Set out below are the density of states near the Fermi level and maximum atomic spin moment of 8 point defects in crystals that contain cobalt. Every value was calculated with VASP, using LDA. The calculations start from structures that had been relaxed with PBEsol.

```
crystal,crystal structure,defect,DOS within 0.4 eV of the Fermi level (states/eV per atom),max. spin moment of an atom (μB)
MnAlCo2,Heusler,12.5% Ni,0.63,2.62
Co2Cu,P-3m1,"Zn-doped, cell of 27 atoms",0.97,1.47
FeCo2Si,Heusler,"Ru-doped, cell of 32 atoms",1.21,2.54
AlCo2,P-3m1,"Al vacancy, cell of 35 atoms",1.15,1.59
Co9Pd5,P3m1,11.1% Fe,1.17,2.51
Co3Rh,Cu3Au type,"Au-doped, cell of 32 atoms",1.53,1.57
ThCo2Si2,I4/mmm,"As-doped, cell of 25 atoms",0.81,0.53
Mn2Co2N,Cmmm,"O-doped, cell of 25 atoms",1.00,2.43
```

One looks in vain here for a systematic link between the maximum atomic spin moment and the density of states near the Fermi level. Although the maximum atomic spin moment of the Al vacancy in AlCo2, 1.59 μB, is close to that of Au-doped Co3Rh, 1.57 μB, their densities of states near the Fermi level differ markedly, at 1.15 states/eV per atom and 1.53 states/eV per atom.